## The elastic constant C11 and elastic constant C33 of crystals of space group R-3m

The following data cover 14 crystals of space group R-3m. Their elastic constant C11 and elastic constant C33 were calculated with MACE-MPA-0+D3(BJ), using MACE 0.3.16. Unlike the other values, the mean atomic mass is fixed by the formula and was not calculated.

```
crystal      mean atomic mass (u)  C11 (GPa)  C33 (GPa)
Si5PbN8                      32.8      535.7      485.2
Sc4GaN5                      32.0      433.6      448.5
Y2Sc2AlN5                    36.5      355.7      416.7
LiTaN2                       54.0      332.6      292.6
TaAgN2                       79.2      322.2      315.0
Zr4BiSb3O14                  52.9      263.1      261.5
Li7Au2N3                     40.4      141.7      277.8
Li7Cu2N3                     18.1      139.3      338.4
Li7Ag2N3                     25.5      133.5      234.9
Ta2W2O11                     60.4      132.8       32.5
KSbS2                        56.2       76.3       58.2
Bi3SbS6                      94.1       74.5       29.2
CsLaTe2                     131.8       50.5       41.8
NaN3                         16.3       46.8      117.3
```

The highest elastic constant C33 in the table belongs to Si5PbN8, at 485.2 GPa, and the lowest to Bi3SbS6, at 29.2 GPa. Crystals with a higher elastic constant C11 tend to have a higher elastic constant C33 as well. The tendency does not hold for Ta2W2O11 and NaN3. Here the crystal with the higher elastic constant C11, Ta2W2O11 (132.8 GPa against 46.8 GPa), has the lower elastic constant C33 (32.5 GPa against 117.3 GPa). The mean elastic constant C33 is 325.2 GPa for the 9 crystals that contain nitrogen and 84.6 GPa for the remainder. Down the group the elastic constant C33 changes direction along the way (Li7Cu2N3 338.4 GPa, Li7Ag2N3 234.9 GPa, Li7Au2N3 277.8 GPa). A nearly identical elastic constant C11 need not mean a similar elastic constant C33, as Li7Ag2N3 (133.5 GPa, 234.9 GPa) and Ta2W2O11 (132.8 GPa, 32.5 GPa) show.